**A table of net spin moment per atom and mean nearest-neighbour distance for crystals that contain nickel**

The table lists the net spin moment per atom and mean nearest-neighbour distance of 8 crystals that contain nickel, which I calculated with LDA in CP2K 2026.2.

```
crystal     structure  net moment per atom (μB)  mean nearest-neighbour distance (Å)
NiO         rock salt                     0.000                                 2.02
Co2Ni2SiGe       P3m1                     0.034                                 2.29
Mn2CoNiGe2      P-6m2                     0.947                                 2.36
MnNi2Si       Heusler                     0.944                                 2.41
CoNi2       CdI2 type                     0.998                                 2.42
FeNi           P4/mmm                     1.604                                 2.44
MnNi2Ge       Heusler                     0.959                                 2.45
MnNi2Sn       Heusler                     1.002                                 2.55
```

The mean nearest-neighbour distance and the net spin moment per atom tend to go together: a larger mean nearest-neighbour distance mostly comes with a larger net spin moment per atom. MnNi2Si and Mn2CoNiGe2 go against this. MnNi2Si has the larger mean nearest-neighbour distance of the two (2.41 Å against 2.36 Å), but its net spin moment per atom of 0.944 μB is smaller than the 0.947 μB of Mn2CoNiGe2. FeNi and MnNi2Ge are almost equal in mean nearest-neighbour distance, at 2.44 Å and 2.45 Å. Their net spin moments per atom, 1.604 μB and 0.959 μB, are clearly apart. At the top of the range in net spin moment per atom is FeNi with 1.604 μB, at the bottom NiO with 0.000 μB. I see a steady rise in the net spin moment per atom along MnNi2Si 0.944 μB, MnNi2Ge 0.959 μB, MnNi2Sn 1.002 μB, a series in which one element moves down its group.